The table below lists the elastic constant C11, bulk modulus and mean nearest-neighbour distance of 11 crystals of three elements, as they were calculated with GFN1-xTB in tblite. The mean atomic mass was derived from the formula of each crystal rather than from the calculations.

```
crystal	structure	C11 (GPa)	bulk modulus (GPa)	mean atomic mass (u)	mean nearest-neighbour distance (Å)
GeSnC14	P-4m2	704.01	370.4	22.47	1.654
Si5PbN8	F-43m	356.37	200.7	32.83	1.904
Si3SnC4	P3m1	394.85	198.4	31.38	1.934
B4AsP3	R3m	354.71	161.1	26.39	1.987
AlB3P4	P-43m	207.22	124.0	22.91	2.086
LiZnC12	P6/mmm	706.27	117.5	15.46	1.638
In3AsP2	I-4m2	95.58	62.4	80.22	2.590
GaAlAs2	P3m1	104.63	61.4	61.64	2.440
WSeS	P6_3mc	195.03	60.1	98.29	2.454
In2AsP	F-43m	76.09	59.7	83.88	2.593
Ga2InAs3	P6_3mc	93.40	59.6	79.84	2.486
```

Of all the crystals listed, LiZnC12 had the highest elastic constant C11 and In2AsP the lowest. Crystals with a higher elastic constant C11 tended to have a smaller mean nearest-neighbour distance. An exception was found in Si3SnC4 and Si5PbN8. Although the elastic constant C11 was higher for Si3SnC4 (394.85 GPa) than for Si5PbN8 (356.37 GPa), the mean nearest-neighbour distance of Si3SnC4 was larger: 1.934 Å against 1.904 Å. For the 3 crystals that contain carbon, the mean elastic constant C11 was 601.71 GPa. For the rest of the table it was 185.38 GPa.